Computed elastic constant C13 and volume per atom for crystals of space group P6/mmm

Using r2SCAN in VASP, elastic constant C13 and volume per atom were calculated for 6 crystals of space group P6/mmm, and the table gives the results.

```
crystal  C13 (GPa)  volume per atom (Å³)
RhPb            74                21.038
ThLaAg4         52                23.702
Zr              46                23.137
WSe3            21                32.166
In              14                26.991
SrSn2           13                33.130
```

A tendency is clear: where the volume per atom is larger, the elastic constant C13 is mostly lower. Against the trend, the elastic constant C13 of ThLaAg4 (52 GPa) is higher than that of Zr (46 GPa), even though the volume per atom of ThLaAg4 is larger, 23.702 Å³ against 23.137 Å³. Looking at the volume per atom alone, the range runs from 21.038 Å³ for RhPb to 33.130 Å³ for SrSn2.